**Computed Poisson's ratio, bulk modulus and Young's modulus for a set of crystals of three elements**

For 6 crystals of three elements, the Poisson's ratio, bulk modulus and Young's modulus were determined by calculation. The method was PET-OMAD-S and the code was UPET. Unlike the other columns, the mean atomic mass is determined by the formula and not by calculation.

```
crystal   structure  Poisson's ratio  mean atomic mass (u)  bulk modulus (GPa)  Young's modulus (GPa)
Ca2ZnP2      I4/mmm            0.329                 41.50                  42                  43.57
Y3Al4Ni       Im-3m            0.310                 54.17                  69                  78.82
Al2InAs3      I-4m2            0.291                 65.59                  63                  78.34
GeSn4C3       P-4m2            0.290                 72.94                  99                 125.03
Ga2SbP        I-42d            0.255                 73.05                  63                  93.16
Zr6CN5         C2/m            0.253                 52.45                 234                 346.75
```

The Poisson's ratio is highest for Ca2ZnP2, at 0.329, and lowest for Zr6CN5, at 0.253. A higher Young's modulus is, for the most part, accompanied by a lower Poisson's ratio. One exception is Y3Al4Ni relative to Al2InAs3. The Young's modulus is 78.82 GPa for Y3Al4Ni and 78.34 GPa for Al2InAs3, but the Poisson's ratio of Y3Al4Ni, 0.310, is higher than the 0.291 of Al2InAs3.